The table below gives the band gap, maximum zone-centre phonon frequency without LO shift and density of 8 crystals of space group Fm-3m, all calculated with PBEsol in GPAW. Measured band gaps are usually larger than those obtained with PBEsol.

```
crystal    band gap (eV)  max. phonon at Γ, no LO shift (cm⁻¹)  density (g/cm³)
K2GeF6               6.1                                609.26              3.2
Sr2ZrTiO6            2.4                                843.19              5.3
Cs2PtCl6             1.9                                332.44              4.2
Cs2InBiF6            1.8                                419.39              5.2
Ba2BiAsO6            1.4                                669.25              7.5
Li3Hg                0.0                                358.78              5.4
Hg3Bi                0.0                                 59.68             13.4
V3Cr                 0.0                                299.72              6.8
```

Crystals with a higher maximum zone-centre phonon frequency without LO shift tend to have a larger band gap as well, although the relation is not strict. Compared with Cs2PtCl6, Ba2BiAsO6 has the higher maximum zone-centre phonon frequency without LO shift (669.25 cm⁻¹ against 332.44 cm⁻¹) and yet the smaller band gap (1.4 eV against 1.9 eV). In this table the highest maximum zone-centre phonon frequency without LO shift belongs to Sr2ZrTiO6 (843.19 cm⁻¹) and the lowest to Hg3Bi (59.68 cm⁻¹).